## Ionisation energy, band gap and surface energy: results for films that contain aluminium

This table covers 7 films that contain aluminium. Listed are ionisation energy, band gap and surface energy, calculated at the PBE level with CP2K.

| crystal | crystal structure | film | ionisation energy (eV) | band gap (eV) | surface energy (J/m²) |
|---|---|---|---|---|---|
| NbAlO4(100) | C2/m | 17.5 Å | 7.7 | 3.2 | 1.4 |
| AlGaInAs3(010) | Imm2 | 4.2 Å | 5.3 | 1.4 | 0.4 |
| AlAgTe2(11-20) | R-3m | 4.1 Å | 5.3 | 2.4 | 0.0 |
| AlBPN(11-20) | P3m1 | 9.5 Å | 5.1 | 1.7 | 1.3 |
| AlSb(110) | zinc blende | 15.4 Å | 4.8 | 0.6 | 0.6 |
| ScAlN2(100) | C2/m | 19.7 Å | 4.1 | 1.0 | 1.1 |
| Sc5AlN6(100) | C2/m | 14.2 Å | 3.1 | 0.2 | 2.6 |

Band gap is largest for NbAlO4(100) (3.2 eV) and smallest for Sc5AlN6(100) (0.2 eV). Crystals with a higher ionisation energy mostly have a larger band gap as well. AlGaInAs3(010) and AlBPN(11-20) run against this tendency. AlGaInAs3(010) has the higher ionisation energy, 5.3 eV against 5.1 eV, yet its band gap is smaller: 1.4 eV against 1.7 eV. Mean band gap is 1.0 eV for the 3 crystals that contain nitrogen and 1.9 eV for the rest.